**Minimum direct gaps for crystals that contain zinc: calculated values**

We computed minimum direct gaps with PBEsol+D3 in SIESTA 5.4.2 for 8 crystals that contain zinc, and the table gives the results. The structures used here had already been relaxed with HSE06. The mean atomic mass column is not a result of the calculations but follows from the formula.

```
crystal,minimum direct gap (eV),mean atomic mass (u)
ZnO (P6_3mc),0.825,40.69
ZnSe (P6_3mc),1.324,72.18
MgZn2Hg2Te5 (I-4m2),0.484,119.42
ZnSiAs2 (I-42d),1.194,60.83
ZnS (P6_3mc),2.223,48.72
Mg2Zn2HgSe5 (I-4m2),1.011,77.48
MgZn2N2 (P-3m1),0.373,36.62
InGaZnO4 (R3m),1.307,44.85
```

Looking at the minimum direct gap, ZnS sits at the top with 2.223 eV, while MgZn2N2 is at the bottom with 0.373 eV. Knowing the minimum direct gap of a crystal here tells you little about its mean atomic mass. Look at ZnO 0.825 eV, ZnS 2.223 eV, ZnSe 1.324 eV: a single element moves down its group, yet the minimum direct gap follows no steady trend. Among the crystals that contain magnesium, 3 in number, the mean minimum direct gap is 0.623 eV. For the other crystals it is 1.375 eV.